## Crystals that contain tungsten: mean nearest-neighbour distance, density and formation energy

The table lists the mean nearest-neighbour distance, density and formation energy of 13 crystals that contain tungsten, calculated with r2SCAN+D3(BJ) in VASP 6.6.1.

| crystal | mean nearest-neighbour distance (Å) | density (g/cm³) | formation energy (eV/atom) |
|---|---|---|---|
| Ti2WS6 (P-6m2) | 2.42 | 4.552 | -1.24 |
| Hf2W2SeS7 (Pm) | 2.45 | 7.087 | -1.14 |
| TiW2MoSe8 (Pmm2) | 2.53 | 7.610 | -0.75 |
| W3MoSe4S4 (Pm) | 2.45 | 7.857 | -0.82 |
| WMo3Te7Se (Pm) | 2.71 | 7.933 | -0.28 |
| W3SnTe4S4 (P3m1) | 2.60 | 7.968 | -0.34 |
| ZrTaW2Se8 (Pmm2) | 2.56 | 7.996 | -0.82 |
| WMoSe4 (Amm2) | 2.53 | 8.030 | -0.68 |
| W3MoTe3SeS4 (Pm) | 2.49 | 8.106 | -0.61 |
| PtW3Se3S5 (P3m1) | 2.44 | 8.287 | -0.58 |
| WSeS (P-3m1) | 2.45 | 8.489 | -0.78 |
| PtW2MoTe8 (Pm) | 2.71 | 8.981 | -0.14 |
| WAsI (Pm) | 2.64 | 9.064 | 0.15 |

The mean nearest-neighbour distance tends to be larger where the formation energy is higher. Compare PtW3Se3S5 and ZrTaW2Se8: the formation energy is -0.58 eV/atom against -0.82 eV/atom, the mean nearest-neighbour distance 2.44 Å against 2.56 Å, so PtW3Se3S5 combines a higher formation energy with a mean nearest-neighbour distance that is smaller.